Calculated volume per atom, effective electron mass and minimum direct gap for crystals that contain magnesium

The table below holds calculated values of volume per atom, effective electron mass and minimum direct gap for 10 crystals that contain magnesium. All of them come from PBEsol runs in VASP 6.6.1. Calculations of this kind do not show whether all of these crystals can be made, and some of them exist only on paper.

| crystal | volume per atom (Å³) | electron mass (mₑ) | minimum direct gap (eV) |
|---|---|---|---|
| La2MgSnO6 (P4/mmm) | 12.640 | 0.7 | 2.991 |
| La2MgSiO6 (P4/mmm) | 10.913 | 0.5 | 3.114 |
| LaLuMgSe4 (I4mm) | 24.733 | 0.5 | 1.477 |
| Mg2Zn2OF6 (Pmmn) | 10.637 | 0.4 | 3.678 |
| Sr2MgS3 (P-3m1) | 23.357 | 0.4 | 3.023 |
| Mg5ZnS6 (C2/m) | 17.111 | 0.4 | 2.152 |
| SrMg2AsP (P3m1) | 23.673 | 0.4 | 1.846 |
| Mg3GaInO6 (R3m) | 11.805 | 0.3 | 2.231 |
| Mg2ZnCdO4 (Amm2) | 13.480 | 0.3 | 1.492 |
| Mg2BeCd2HgS6 (Pm) | 22.070 | 0.2 | 1.580 |

The table shows a tendency for the volume per atom to decrease as the minimum direct gap increases. Sr2MgS3 and Mg2ZnCdO4 go against this tendency: Sr2MgS3 has the larger minimum direct gap (3.023 eV against 1.492 eV), yet its volume per atom is larger (23.357 Å³ against 13.480 Å³). LaLuMgSe4 shows the smallest minimum direct gap, 1.477 eV, and Mg2Zn2OF6 the largest, 3.678 eV. LaLuMgSe4 and Mg2ZnCdO4 have nearly the same minimum direct gap (1.477 eV and 1.492 eV) but clearly different volumes per atom (24.733 Å³ and 13.480 Å³).